### Data set: volume per atom and lattice parameter c of crystals of space group P-4m2 that contain nitrogen

This table lists the volume per atom and lattice parameter c of 16 crystals of space group P-4m2 that contain nitrogen. We calculate all values with LDA in Quantum ESPRESSO 7.5.

```
crystal   volume per atom (Å³)   c (Å)
B2PN                       8.4  4.1099
B2AsN                      9.3  4.2520
GaAlN2                    10.7  4.3895
InBN2                      9.6  4.6141
GaInN2                    12.9  4.7371
ScInN2                    14.4  4.7867
Al2PN                     14.4  4.8538
Ga2PN                     15.0  4.9148
Ga2AsN                    15.9  5.0262
Al2AsN                    15.2  5.0473
GaSbN2                    14.2  5.1938
In2PN                     19.3  5.3518
Cu2NF                     11.0  5.4751
KTiCuN2                   14.9  6.0276
KNbCuN2                   16.1  6.0780
RbGaCuN2                  16.5  6.1657
```

- The table's largest lattice parameter c belongs to RbGaCuN2 (6.1657 Å), its smallest to B2PN (4.1099 Å).
- Crystals with a larger lattice parameter c mostly have a larger volume per atom as well.
- Compare Cu2NF with Ga2PN: Cu2NF has a larger lattice parameter c (5.4751 Å against 4.9148 Å), and still its volume per atom is smaller (11.0 Å³ against 15.0 Å³).
- A further exception involves KTiCuN2 and Ga2AsN. KTiCuN2 has the larger lattice parameter c (6.0276 Å against 5.0262 Å), but its volume per atom is smaller (14.9 Å³ against 15.9 Å³).
- For the 4 crystals that contain copper, the lattice parameter c averages 5.9366 Å, compared with 4.7731 Å for the rest.